## Calculated maximum atomic spin moment, band gap and mean nearest-neighbour distance, crystals that contain oxygen

The maximum atomic spin moment, band gap and mean nearest-neighbour distance given here for 9 crystals that contain oxygen came from rSCAN calculations run in VASP 6.6.1.

| crystal | max. spin moment of an atom (μB) | band gap (eV) | mean nearest-neighbour distance (Å) |
|---|---|---|---|
| VSnO4 (Pnc2) | 1.03 | 0.22 | 1.897 |
| FeSbO3 (P4mm) | 4.01 | 1.03 | 1.954 |
| TiSbO3 (P4mm) | 0.73 | 0.00 | 1.966 |
| Mn3WO6 (R-3) | 4.48 | 1.06 | 1.968 |
| CrAgO2 (R-3m) | 2.88 | 1.30 | 2.018 |
| SrCoO3 (cubic perovskite) | 2.12 | 0.00 | 2.053 |
| CoO (rock salt) | 2.69 | 0.00 | 2.100 |
| Gd2O3 (P-3m1) | 6.75 | 4.13 | 2.311 |
| NdO (rock salt) | 3.02 | 0.00 | 2.504 |

Of all entries, Gd2O3 had the largest maximum atomic spin moment, at 6.75 μB, and TiSbO3 the smallest, at 0.73 μB. A larger band gap tended to go with a larger maximum atomic spin moment in this table. VSnO4 and NdO did not fit this. The band gap of VSnO4 was larger (0.22 eV against 0.00 eV), but its maximum atomic spin moment, 1.03 μB, was smaller than the 3.02 μB of NdO. Likewise, CrAgO2 had a larger band gap than FeSbO3, 1.30 eV compared with 1.03 eV. Its maximum atomic spin moment, at 2.88 μB, was nevertheless smaller than the 4.01 μB recorded for FeSbO3.